Calculated density, mean nearest-neighbour distance and band gap of crystals that contain nitrogen

Using VASP 6.6.1 with TPSS, we obtained the density, mean nearest-neighbour distance and band gap of 15 crystals that contain nitrogen, listed below. We list the mean atomic mass for reference. It follows from the formula.

\begin{tabular}{lrrrrr}
\hline
crystal & structure & density (g/cm³) & mean atomic mass (u) & mean nearest-neighbour distance (Å) & band gap (eV) \\
\hline
Sn3N4 & Fd-3m & 7.3 & 58.9 & 2.137 & 0.36 \\
Al2Ga3N5 & I-4m2 & 4.9 & 33.3 & 1.924 & 2.43 \\
Ta2NbN3 & P-62m & 11.8 & 82.8 & 2.091 & 0.00 \\
Zr4CN3 & Pm-3m & 7.1 & 52.4 & 2.310 & 0.00 \\
GaInN2 & Pmc2\_1 & 6.5 & 53.1 & 2.015 & 0.33 \\
InN & WC type & 8.0 & 64.4 & 2.377 & 0.00 \\
AlN & wurtzite & 3.2 & 20.5 & 1.896 & 4.15 \\
Y2ScInN4 & Pmmm & 6.0 & 49.2 & 2.352 & 0.69 \\
InN & NiAs type & 8.1 & 64.4 & 2.368 & 0.00 \\
Zr2CN & P-3m1 & 6.9 & 52.1 & 2.324 & 0.00 \\
NbV2N3 & P-62m & 6.4 & 39.5 & 1.972 & 0.00 \\
VN & WC type & 6.3 & 32.5 & 2.060 & 0.00 \\
ZrCrN2 & P-6 & 6.5 & 42.8 & 2.015 & 0.00 \\
Al5InN6 & Pm & 4.1 & 27.8 & 1.909 & 2.14 \\
CrN & WC type & 6.8 & 33.0 & 2.016 & 0.00 \\
\hline
\end{tabular}

The density ranges from 3.2 g/cm³ for AlN to 11.8 g/cm³ for Ta2NbN3. As a general tendency, the mean atomic mass is higher in crystals whose density is higher.

The trend does not hold for CrN and Y2ScInN4. Although CrN has the higher density (6.8 g/cm³ versus 6.0 g/cm³), its mean atomic mass of 33.0 u is lower than the 49.2 u of Y2ScInN4. What makes Y2ScInN4 less dense than CrN, even with heavier atoms, is the volume per atom, 13.5 Å³ compared with 8.0 Å³. The mean density comes to 4.1 g/cm³ across the 3 crystals that contain aluminium, and to 7.3 g/cm³ across the others.